We calculate the band gaps of 17 crystals that contain silver. We use rVV10 and run the calculations in VASP 6.6.1. The table below shows the results. We take the structures as relaxed with r2SCAN. The column of mean atomic mass needs no calculation. The formula determines it.

```
crystal	structure	band gap (eV)	mean atomic mass (u)
Ca3Ag3AsP2	P3	0.00	64.52
Ca3Ag3AsP2	P-62m	0.00	64.52
Ag5Sn	R32	0.00	109.68
Ag6AuPd	P4/mmm	0.00	118.83
Ca3Ag3AsP2	P-62c	0.00	64.52
LaInAg2Se2O2	P4mm	0.00	82.43
LaAg2BiSe2O2	P4mm	0.31	94.20
Ag3PSe4	Pmn2_1	0.31	83.81
TlAgS	Pnma	0.39	114.77
TlAgTe	Pnma	0.50	146.62
TlAgSe	Pnma	0.51	130.41
Na2AgSbBr6	Fm-3m	0.71	75.50
AgHgAsTe3	Cc	0.72	127.70
K2AgSbBr6	Fm-3m	0.74	78.72
InAgS2	R-3m	0.80	71.70
AgGaS2	R-3m	0.82	60.43
AgHgAsS3	Cc	1.21	79.93
```

The mean atomic mass neither rises nor falls in any clear way with the band gap here.